Results for crystals of the Cu3Au type: density of states near the Fermi level and Fermi velocity

For 18 crystals of the Cu3Au type, the density of states near the Fermi level and Fermi velocity come from calculations with LDA (VWN) in FLEUR. The table collects them. The structures used here were relaxed with PBEsol before these calculations were made. The mean atomic mass comes from the formula, not from the calculations.

<table>
<tr><th>crystal</th><th>DOS within 0.2 eV of the Fermi level (states/eV per atom)</th><th>mean Fermi velocity (×10⁵ m/s)</th><th>mean atomic mass (u)</th></tr>
<tr><td>TiAg3</td><td>1.469</td><td>2.3</td><td>93</td></tr>
<tr><td>ScZr3</td><td>1.467</td><td>3.6</td><td>80</td></tr>
<tr><td>NbRu3</td><td>1.104</td><td>4.8</td><td>99</td></tr>
<tr><td>Zr3Si</td><td>1.045</td><td>3.6</td><td>75</td></tr>
<tr><td>NbCo3</td><td>0.999</td><td>2.6</td><td>67</td></tr>
<tr><td>Zr3Cd</td><td>0.914</td><td>2.9</td><td>97</td></tr>
<tr><td>Zr3Al</td><td>0.724</td><td>3.4</td><td>75</td></tr>
<tr><td>ScPt3</td><td>0.662</td><td>4.0</td><td>158</td></tr>
<tr><td>ScPd3</td><td>0.657</td><td>3.7</td><td>91</td></tr>
<tr><td>Cd3Mo</td><td>0.587</td><td>2.7</td><td>108</td></tr>
<tr><td>BaBi3</td><td>0.559</td><td>8.2</td><td>191</td></tr>
<tr><td>MnZn3</td><td>0.556</td><td>4.3</td><td>63</td></tr>
<tr><td>NbRh3</td><td>0.553</td><td>5.3</td><td>100</td></tr>
<tr><td>NbCd3</td><td>0.411</td><td>4.9</td><td>108</td></tr>
<tr><td>NbIr3</td><td>0.393</td><td>6.1</td><td>167</td></tr>
<tr><td>InCd3</td><td>0.339</td><td>14.4</td><td>113</td></tr>
<tr><td>LiAu3</td><td>0.306</td><td>7.3</td><td>149</td></tr>
<tr><td>Ag3Au</td><td>0.262</td><td>10.7</td><td>130</td></tr>
</table>

- Crystals with a higher density of states near the Fermi level mostly have a lower Fermi velocity.
- NbRu3 and Cd3Mo go against this. NbRu3 has a higher density of states near the Fermi level (1.104 states/eV per atom against 0.587 states/eV per atom), yet its Fermi velocity is higher (4.8 ×10⁵ m/s against 2.7 ×10⁵ m/s).
- Consider the series NbCo3 2.6 ×10⁵ m/s, NbRh3 5.3 ×10⁵ m/s, NbIr3 6.1 ×10⁵ m/s. One element moves down its group, and the Fermi velocity goes up each time.